## Crystals of space group I4_1/amd: net spin moment per atom, mean nearest-neighbour distance and formation energy

For 9 crystals of space group I4_1/amd, the net spin moment per atom, mean nearest-neighbour distance and formation energy were calculated with PBEsol, using VASP, and are listed in the table.

\begin{tabular}{lrrr}
\hline
crystal & net moment per atom (μB) & mean nearest-neighbour distance (Å) & formation energy (eV/atom) \\
\hline
NiPd & 0.518 & 2.594 & 0.045 \\
Mn3GaCo4 & 1.500 & 2.418 & -0.120 \\
LiFeSe2 & 0.643 & 2.416 & -0.495 \\
V2ZnO4 & 0.000 & 1.953 & -2.134 \\
MgCr2O4 & 0.000 & 1.965 & -2.284 \\
EuVO4 & 1.000 & 1.818 & -2.836 \\
DyVO4 & 0.833 & 1.808 & -3.032 \\
DyNbO4 & 0.833 & 1.913 & -3.091 \\
GdNbO4 & 1.167 & 1.920 & -3.152 \\
\hline
\end{tabular}

In most cases, a crystal whose formation energy is higher also has a larger mean nearest-neighbour distance. For EuVO4 and GdNbO4, the relation is reversed. The formation energy of EuVO4 is higher (-2.836 eV/atom against -3.152 eV/atom), but its mean nearest-neighbour distance is smaller (1.818 Å against 1.920 Å). Of all entries, DyVO4 shows the smallest mean nearest-neighbour distance, 1.808 Å, while NiPd shows the largest, 2.594 Å.